Below you'll find 7 films that contain bismuth with their mean nearest-neighbour distance and band gap. These are calculated values. The method was r2SCAN+rVV10, run in the unnamed code.

\begin{tabular}{lrrrr}
\hline
crystal & crystal structure & film & mean nearest-neighbour distance (Å) & band gap (eV) \\
\hline
Lu2Tl5Bi3Te10(11-20) & – & 11 Å, Lu at the surface & 3.058 & 0.65 \\
Sr2Ca2BiSbO(100) & I4mm & 7.1 Å & 2.734 & 0.00 \\
LaNiBi(110) & half-Heusler & 9.4 Å & 2.633 & 0.46 \\
Cu3Sn2Bi(10-10) & – & 11 Å, Bi at the surface & 2.560 & 0.00 \\
Bi2SO2(100) & Pnnm & 7.6 Å & 2.273 & 1.96 \\
NaBiO3(11-20) & R-3 & 5.6 Å & 2.079 & 1.45 \\
BiVO4(100) & P4/nbm & 11.2 Å & 1.815 & 2.00 \\
\hline
\end{tabular}

The largest mean nearest-neighbour distance belongs to Lu2Tl5Bi3Te10(11-20), with 3.058 Å. The smallest belongs to BiVO4(100), with 1.815 Å. Crystals with a larger band gap mostly have a smaller mean nearest-neighbour distance. It is a tendency, not a strict rule. Compare Lu2Tl5Bi3Te10(11-20) with Cu3Sn2Bi(10-10). Lu2Tl5Bi3Te10(11-20) has the larger band gap of the two, 0.65 eV against 0.00 eV. Its mean nearest-neighbour distance is still larger, 3.058 Å against 2.560 Å.